### Computed net spin moment per atom, formation energy and volume per atom for crystals of space group Cmmm that contain fluorine

For 15 crystals of space group Cmmm that contain fluorine, the net spin moment per atom, formation energy and volume per atom given here were obtained from PBE+U calculations carried out with VASP 6.6.1. The mean atomic mass is fixed by the formula of each crystal and is therefore not a calculated quantity.

```
crystal      net moment per atom (μB)  formation energy (eV/atom)  volume per atom (Å³)  mean atomic mass (u)
Li5VF8                          0.143                       -3.17                 10.49                 16.97
Na4MgCo3F12                     0.150                       -2.77                 12.98                 26.05
LiFe5O4F8                       0.278                       -2.37                 11.19                 27.90
KMn2F7                          0.000                       -2.82                 14.68                 28.20
K4MgFe3F12                      0.600                       -3.00                 14.37                 28.81
KCo2F7                          0.000                       -2.36                 12.92                 29.00
NaMn5F12                        1.333                       -2.94                 13.55                 29.20
LiNi2Cu3F12                     0.065                       -2.13                 11.52                 30.16
RbCo2F7                         0.000                       -2.35                 13.44                 33.63
Mn5AgF12                        1.333                       -2.73                 13.96                 33.92
Fe5AgF12                        0.277                       -2.42                 13.27                 34.17
Ni5AgF12                        0.056                       -2.17                 12.06                 34.96
Co5HgF12                        0.833                       -2.23                 12.94                 40.18
Rb4ZnCo3F12                     0.150                       -2.66                 14.62                 40.60
NiAuF4                          0.167                       -1.62                 13.82                 55.28
```

Taken separately, the 3 crystals that contain manganese average 0.889 μB in net spin moment per atom, and the rest average 0.227 μB. The net spin moment per atom and the formation energy show no clear relation to each other in this table.